The minimum direct gap, mean nearest-neighbour distance and effective electron mass of 8 crystals that contain aluminium were calculated with LDA. The program was CP2K. The results are in the table.

```
crystal     structure  minimum direct gap (eV)  mean nearest-neighbour distance (Å)  electron mass (mₑ)
AlGaCu2O4       P-3m1                    2.296                                1.865               0.549
ScAl4GaN6          Cm                    3.658                                1.890               0.319
ZnAlInO4          R3m                    1.857                                1.930               0.264
ScAlN2          P-6m2                    2.017                                2.015               0.513
Y2Al5N7          R-3m                    1.277                                2.102               0.377
AlB2As3         I-4m2                    0.632                                2.143               0.342
Sc2AlIn2N5       Imm2                    1.440                                2.167               0.362
ScAl2InSe6         Cm                    1.032                                2.483               0.564
```

ScAl2InSe6 has the largest mean nearest-neighbour distance in the table, 2.483 Å. The smallest mean nearest-neighbour distance belongs to AlGaCu2O4, with 1.865 Å. Sort the crystals by mean nearest-neighbour distance. The minimum direct gap then mostly falls. So a larger mean nearest-neighbour distance tends to mean a smaller minimum direct gap. The trend fails for ScAl4GaN6 and AlGaCu2O4. Their mean nearest-neighbour distance values are 1.890 Å and 1.865 Å. Their minimum direct gap values are 3.658 eV and 2.296 eV. The minimum direct gap of ScAl4GaN6 is larger, although its mean nearest-neighbour distance is larger.